For 18 crystals that contain germanium, Young's modulus, Debye temperature and minimum optical phonon frequency were computed with LAMMPS at the rigid-ion Morse level and are collected below.

```json
[
  {"crystal": "Ba6GeO8", "structure": "Fm-3m", "Young's modulus (GPa)": 90.0, "elastic Debye temperature (K)": 306.6, "min. optical phonon at Γ (cm⁻¹)": 56.5},
  {"crystal": "Sr6GeO8", "structure": "Fm-3m", "Young's modulus (GPa)": 114.2, "elastic Debye temperature (K)": 399.0, "min. optical phonon at Γ (cm⁻¹)": 79.6},
  {"crystal": "TiGeO4", "structure": "F-43m", "Young's modulus (GPa)": 78.7, "elastic Debye temperature (K)": 421.1, "min. optical phonon at Γ (cm⁻¹)": 90.1},
  {"crystal": "Si3Ge2O10", "structure": "Imm2", "Young's modulus (GPa)": 68.3, "elastic Debye temperature (K)": 437.7, "min. optical phonon at Γ (cm⁻¹)": 38.5},
  {"crystal": "Sr4GeSnO8", "structure": "C2/m", "Young's modulus (GPa)": 154.0, "elastic Debye temperature (K)": 447.1, "min. optical phonon at Γ (cm⁻¹)": 97.3},
  {"crystal": "BaGe2O5", "structure": "P-1", "Young's modulus (GPa)": 154.2, "elastic Debye temperature (K)": 456.5, "min. optical phonon at Γ (cm⁻¹)": 95.7},
  {"crystal": "SiGe2SnO8", "structure": "Imm2", "Young's modulus (GPa)": 204.6, "elastic Debye temperature (K)": 559.0, "min. optical phonon at Γ (cm⁻¹)": 117.7},
  {"crystal": "BaSrGe2O6", "structure": "Fm-3m", "Young's modulus (GPa)": 260.1, "elastic Debye temperature (K)": 572.5, "min. optical phonon at Γ (cm⁻¹)": 149.8},
  {"crystal": "ZrGeO4", "structure": "P4/nbm", "Young's modulus (GPa)": 253.0, "elastic Debye temperature (K)": 604.2, "min. optical phonon at Γ (cm⁻¹)": 145.6},
  {"crystal": "MgTiGeO5", "structure": "Amm2", "Young's modulus (GPa)": 209.9, "elastic Debye temperature (K)": 655.1, "min. optical phonon at Γ (cm⁻¹)": 103.6},
  {"crystal": "Zr6TiGeO16", "structure": "C2", "Young's modulus (GPa)": 286.2, "elastic Debye temperature (K)": 656.6, "min. optical phonon at Γ (cm⁻¹)": 71.7},
  {"crystal": "Al2GeO5", "structure": "Pnma", "Young's modulus (GPa)": 200.7, "elastic Debye temperature (K)": 662.5, "min. optical phonon at Γ (cm⁻¹)": 90.6},
  {"crystal": "Zr6SiGeO16", "structure": "C2", "Young's modulus (GPa)": 301.6, "elastic Debye temperature (K)": 677.8, "min. optical phonon at Γ (cm⁻¹)": 93.5},
  {"crystal": "ZrGeO4", "structure": "Pmn2_1", "Young's modulus (GPa)": 315.2, "elastic Debye temperature (K)": 687.6, "min. optical phonon at Γ (cm⁻¹)": 95.4},
  {"crystal": "Mg4SiGeO8", "structure": "F-43m", "Young's modulus (GPa)": 228.8, "elastic Debye temperature (K)": 740.6, "min. optical phonon at Γ (cm⁻¹)": 214.6},
  {"crystal": "TiGeO4", "structure": "Cmmm", "Young's modulus (GPa)": 368.2, "elastic Debye temperature (K)": 821.2, "min. optical phonon at Γ (cm⁻¹)": 223.8},
  {"crystal": "Ti2SiGeO8", "structure": "C2/m", "Young's modulus (GPa)": 354.6, "elastic Debye temperature (K)": 852.0, "min. optical phonon at Γ (cm⁻¹)": 167.1},
  {"crystal": "TiSi2GeO8", "structure": "Pm", "Young's modulus (GPa)": 346.5, "elastic Debye temperature (K)": 855.9, "min. optical phonon at Γ (cm⁻¹)": 112.0}
]
```

We find the lowest Debye temperature for Ba6GeO8, 306.6 K, and the highest for TiSi2GeO8, 855.9 K. The data show a tendency for Young's modulus to be higher where Debye temperature is higher. This does not hold for Al2GeO5 and BaSrGe2O6: Al2GeO5 has the higher Debye temperature (662.5 K against 572.5 K), but its Young's modulus is lower (200.7 GPa against 260.1 GPa). A mean Debye temperature of 445.2 K is found for the 3 crystals that contain barium. The remaining crystals average 631.8 K.